Table of density and volume per atom for crystals of two elements

For 12 crystals of two elements, the table gives the density and volume per atom as we calculate them with PBE, using VASP.

| crystal | structure | density (g/cm³) | volume per atom (Å³) |
|---|---|---|---|
| CaS3 | Pmmm | 2.6 | 22.03 |
| Al4Co | P-6m2 | 2.9 | 18.79 |
| K2H | I4/mcm | 1.3 | 34.75 |
| TiBr | zinc blende | 3.9 | 26.87 |
| Be3S5 | Cmmm | 1.9 | 20.36 |
| ZnS | P6_3/mmc | 3.9 | 20.50 |
| Si3C4 | C2/m | 2.1 | 14.88 |
| Na2Sb | P4/mmm | 2.7 | 33.78 |
| Ge4Sn | I4/m | 6.4 | 21.31 |
| Li5Ti3 | Im-3m | 2.2 | 16.59 |
| Tl2S3 | P4/mmm | 5.0 | 33.69 |
| TiCo2 | P6/mmm | 7.3 | 12.49 |

The volume per atom is largest for K2H, at 34.75 Å³, and smallest for TiCo2, at 12.49 Å³. Sorting by volume per atom leaves the density without a clear pattern. The density follows from the mean atomic mass in u divided by the volume per atom in Å³, times 1.6605 for a result in g/cm³.